For this exercise I calculated the densities of states near the Fermi level of 11 crystals of two elements with PBE, running VASP 6.6.1, and collected the results in the table below. The crystal structures come from an earlier relaxation with PBEsol. I did not calculate the mean atomic mass. It comes directly from the chemical formula.

```
crystal,structure,DOS within 0.2 eV of the Fermi level (states/eV per atom),mean atomic mass (u)
Ta3Ga2,P4/mbm,0.32,136
SiGe,I-4m2,0.36,50
NiRe3,P6_3/mmc,0.39,154
Li5Mg,P-62m,0.47,10
CuSe2,Pnnm,0.48,74
InSn,C222,0.49,117
W2N,I4_1/amd,0.57,127
Ni2B,I4/mcm,0.61,43
Cr3Ga,Pm-3n,0.67,56
TaNb,Cmmm,1.38,137
NiPd,P4/mmm,1.58,83
```

Among these crystals, knowing the mean atomic mass tells me little about the density of states near the Fermi level. Ta3Ga2 and TaNb have nearly the same mean atomic mass (136 u and 137 u) but clearly different densities of states near the Fermi level (0.32 states/eV per atom and 1.38 states/eV per atom). The density of states near the Fermi level ranges from 0.32 states/eV per atom for Ta3Ga2 up to 1.58 states/eV per atom for NiPd.